Calculations with r2SCAN in the unnamed code provide the density of states near the Fermi level, change in volume per atom and distance to the site's neighbours of the 10 potassium-doped crystals compiled below.

| crystal | crystal structure | defect | DOS within 0.4 eV of the Fermi level (states/eV per atom) | change in volume (%) | mean distance to neighbours (Å) |
|---|---|---|---|---|---|
| Th3Na | Cu3Au type | K-doped, cell of 32 atoms | 1.37 | 1.052 | 3.62 |
| La5Pb3 | P6_3/mcm | K-doped, cell of 32 atoms | 0.79 | 0.612 | 3.56 |
| Ba3P | P6_3/mcm | K-doped, cell of 24 atoms | 0.99 | 0.318 | 3.36 |
| Ba6NO3F2 | C2/m | K-doped, cell of 36 atoms | 0.16 | -0.017 | 2.90 |
| Ba3Al3Ga2 | P6_3/mmc | K-doped, cell of 32 atoms | 0.43 | -0.066 | 3.57 |
| BaGa6Ir | P4/mmm | K-doped, cell of 32 atoms | 0.38 | -0.415 | 3.45 |
| BaSi2 | P6/mmm | K-doped, cell of 36 atoms | 0.52 | -0.439 | 3.52 |
| BaPd2As2 | I4/mmm | K-doped, cell of 25 atoms | 0.48 | -0.459 | 3.51 |
| Ba2AlOsO6 | Fm-3m | K-doped, cell of 30 atoms | 0.20 | -1.545 | 2.79 |
| CsAgF3 | I4/mcm | K-doped, cell of 30 atoms | 0.25 | -1.673 | 3.06 |

For the majority of entries, a higher density of states near the Fermi level is accompanied by a larger distance to the site's neighbours. The tendency does not hold for K-doped Ba3P relative to K-doped Ba3Al3Ga2: with 0.99 states/eV per atom against 0.43 states/eV per atom, K-doped Ba3P has the higher density of states near the Fermi level, but its distance to the site's neighbours of 3.36 Å is smaller than that of K-doped Ba3Al3Ga2, 3.57 Å. The lowest density of states near the Fermi level in the table is that of K-doped Ba6NO3F2 (0.16 states/eV per atom), and the highest density of states near the Fermi level is that of K-doped Th3Na (1.37 states/eV per atom).